**Density and volume per atom of crystals of space group P4/mmm**

For 12 crystals of space group P4/mmm, the density and volume per atom were calculated with vdW-DF-C09, using SIESTA. The results are gathered in the table below. The mean atomic mass follows from the formula alone, so it is not among the calculated results.

```
crystal,density (g/cm³),volume per atom (Å³),mean atomic mass (u)
CaFeCO2,4.28,10.87,28.0
SrTi2SnO6,5.54,11.93,39.8
La3TiAl2O9,6.49,11.30,44.2
La2SnPbO6,7.43,15.64,70.0
CdCuO2,7.56,11.42,52.0
SrHf2SnO6,7.90,13.87,65.9
Ba2HfPbO6,8.25,15.22,75.6
TiAl2Bi3O9,8.53,11.32,58.2
ZrHfB2,8.54,14.15,72.8
CdAg,10.09,18.13,110.1
Al3RhIr2,11.66,13.49,94.7
TaAlRu2,11.70,14.55,102.5
```

There is a tendency in the table for the volume per atom to be larger where the mean atomic mass is higher. We should not read too much into this tendency. For Al3RhIr2 the mean atomic mass is 94.7 u and for La2SnPbO6 it is 70.0 u, so Al3RhIr2 has the higher mean atomic mass. Its volume per atom, however, is smaller, at 13.49 Å³ against 15.64 Å³.